Calculated density, elastic constant C12 and Poisson's ratio for crystals that contain oxygen

Listed here are 8 crystals that contain oxygen together with their density, elastic constant C12 and Poisson's ratio. The values come from PBEsol calculations run in GPAW.

```
crystal,structure,density (g/cm³),C12 (GPa),Poisson's ratio
HfGeO4,F-43m,3.39,94.36,0.4170
ZnO,zinc blende,5.73,132.55,0.3755
LaScO3,P-6m2,4.21,104.30,0.3541
KPO3,R3m,2.30,9.99,0.3285
BaO,rock salt,6.06,45.52,0.2794
MoO3,ReO3 type,4.41,48.39,0.2759
Lu2Si2O7,Fd-3m,7.94,139.80,0.2526
BaTiO3,cubic perovskite,6.13,110.43,0.2331
```

Among these crystals, Lu2Si2O7 has the highest density (7.94 g/cm³) and KPO3 the lowest (2.30 g/cm³). Crystals with a higher density tend to have a lower Poisson's ratio. One exception is ZnO. Its density of 5.73 g/cm³ is higher than the 2.30 g/cm³ of KPO3, but its Poisson's ratio, 0.3755, is higher than that of KPO3, 0.3285.